**Calculated mean nearest-neighbour distance and surface energy for films with (100) faces**

I ran PET-MAD-S 1.6 calculations in UPET for 13 films with (100) faces, and the table collects the resulting mean nearest-neighbour distance and surface energy.

| crystal | crystal structure | film | mean nearest-neighbour distance (Å) | surface energy (J/m²) |
|---|---|---|---|---|
| ZrAl3(100) | I4/mmm | 10.0 Å | 2.83 | 1.75 |
| GaSb(100) | I-4m2 | 16.6 Å | 2.82 | 0.42 |
| LiAl3(100) | I4/mmm | 8.1 Å | 2.77 | 0.98 |
| RhW(100) | Pmma | 6.6 Å | 2.66 | 2.86 |
| BaCdSbF(100) | P4/nmm | 4.6 Å | 2.66 | 0.55 |
| AlCu3(100) | Pmmn | 4.2 Å | 2.56 | 1.58 |
| ScSi(100) | Cmcm | 7.9 Å | 2.56 | 1.92 |
| YPt2Si2(100) | P4/nmm | 4.2 Å | 2.48 | 1.43 |
| RhGe(100) | Pnma | 11.3 Å | 2.44 | 2.03 |
| SrCa2F6(100) | I4/mmm | 7.8 Å | 2.31 | 0.69 |
| HfO2(100) | Pca2_1 | 5.2 Å | 1.99 | 1.41 |
| MgF2(100) | rutile | 9.3 Å | 1.95 | 0.87 |
| YVO4(100) | I4_1/amd | 7.1 Å | 1.79 | 0.62 |

ZrAl3(100) has the largest mean nearest-neighbour distance here (2.83 Å), while YVO4(100) sits at the other end with 1.79 Å. Knowing the surface energy of a crystal in this table does not help much in guessing its mean nearest-neighbour distance.